## A table of static permittivity and formation energy for crystals that contain gallium

What this table holds is the static permittivity and formation energy of 6 crystals that contain gallium. None of it is measured: every value comes from PBEsol calculations run in the unnamed code.

\begin{tabular}{lrr}
\hline
crystal & static relative permittivity & formation energy (eV/atom) \\
\hline
Sc2AlGaN4 (I-4) & 12 & -1.2903 \\
MgGa2O4 (R3m) & 11 & -2.1942 \\
Li3Al2GaO6 (Cm) & 9 & -2.2943 \\
Mg2AlGa3O8 (Cm) & 10 & -2.3988 \\
MgAlGaO4 (Cm) & 10 & -2.6071 \\
Mg2Al3GaO8 (Cm) & 9 & -2.7794 \\
\hline
\end{tabular}

The formation energy and the static permittivity go the same way on the whole, in that the higher the one, the higher the other, as a rule rather than without fail. The tendency does not hold for every pair. Li3Al2GaO6 has the higher formation energy (−2.2943 eV/atom against −2.6071 eV/atom for MgAlGaO4), yet its static permittivity of 9 is lower than that of MgAlGaO4, at 10.